# Calculated density of states near the Fermi level and net spin moment per atom of crystals of four elements

The following table gives 16 crystals of four elements together with their density of states near the Fermi level and net spin moment per atom, as obtained from r2SCAN calculations run in Quantum ESPRESSO. Keep in mind that a different method, PBE, was used to relax the crystal structures before these calculations were done. Do not mistake the mean atomic mass for a computed property, because it comes straight from the formula of each crystal.

| crystal | DOS within 0.2 eV of the Fermi level (states/eV per atom) | mean atomic mass (u) | net moment per atom (μB) |
|---|---|---|---|
| Ba2ZrVS6 (P-3m1) | 0.252 | 60.9 | 0.000 |
| MnCoNiRu (Pmmm) | 1.070 | 68.4 | 1.655 |
| Ba2TiRuO6 (Fm-3m) | 0.222 | 52.0 | 0.200 |
| MnFeCo3Ni3 (P4mm) | 0.637 | 58.0 | 1.748 |
| K2CoAgF6 (Fm-3m) | 0.965 | 35.9 | 0.372 |
| TiCr4CN4 (P3m1) | 0.426 | 32.4 | 0.293 |
| K2FeAuH6 (P4/mmm) | 0.370 | 33.7 | 0.265 |
| NbAlCoNi (P4mm) | 0.579 | 59.4 | 0.076 |
| Cu6PdRuN2 (P4/mmm) | 0.389 | 61.7 | 0.198 |
| FeCoNiPt (Pmmm) | 0.594 | 92.1 | 1.552 |
| CoNiPdRu (Pmmm) | 0.440 | 81.3 | 1.360 |
| Ba2TaRuO6 (Fm-3m) | 0.337 | 65.3 | 0.100 |
| FeCo3Ni3Pt (P4mm) | 0.810 | 75.5 | 1.424 |
| TiAlCoNi (P4mm) | 0.419 | 48.1 | 0.322 |
| K2FeCuH6 (P4/mmm) | 0.313 | 20.4 | 0.247 |
| MnFeNiPt (Pmmm) | 0.459 | 91.1 | 2.074 |

The net spin moment per atom is largest for MnFeNiPt (2.074 μB) and smallest for Ba2ZrVS6 (0.000 μB). The net spin moment per atom follows the density of states near the Fermi level fairly well here. In most pairs of crystals, the one with the higher density of states near the Fermi level also has the larger net spin moment per atom. Not every pair follows this pattern. Compare K2CoAgF6 and MnFeNiPt: K2CoAgF6 has the higher density of states near the Fermi level, 0.965 states/eV per atom to 0.459 states/eV per atom, and still its net spin moment per atom, 0.372 μB, is smaller than the 2.074 μB of MnFeNiPt. We see a further exception when NbAlCoNi is compared with K2FeAuH6. Here NbAlCoNi has the higher density of states near the Fermi level, 0.579 states/eV per atom against 0.370 states/eV per atom for K2FeAuH6. Its net spin moment per atom, however, is smaller: 0.076 μB for NbAlCoNi and 0.265 μB for K2FeAuH6. The mean net spin moment per atom is 1.826 μB for the 3 crystals that contain manganese and 0.493 μB for all other crystals in the table. Calculations of this kind do not tell us whether all of these crystals can actually be made, and some of them exist only on paper.